### Calculated values of volume per atom, density of states near the Fermi level and formation energy for crystals of space group Imma that contain nickel

The table below lists the volume per atom, density of states near the Fermi level and formation energy of 6 crystals of space group Imma that contain nickel. I calculated all values with PBEsol in VASP 6.6.1.

```
crystal   volume per atom (Å³)  DOS within 0.2 eV of the Fermi level (states/eV per atom)  formation energy (eV/atom)
MgZnNi                   14.04                                                       0.44                      −0.274
SrNiPt                   17.83                                                       0.80                      −0.470
MnCoNiPt                 12.02                                                       1.26                      −0.090
AlNiCu                   12.25                                                       0.50                      −0.226
FeNi2Pt                  12.03                                                       0.85                      −0.118
FeNiB2                    7.75                                                       0.43                      −0.390
```

As a tendency, the formation energy and the density of states near the Fermi level rise together in this table. Compare MgZnNi with SrNiPt. Although MgZnNi has the higher formation energy, −0.274 eV/atom against −0.470 eV/atom, its density of states near the Fermi level of 0.44 states/eV per atom is lower than that of SrNiPt, 0.80 states/eV per atom.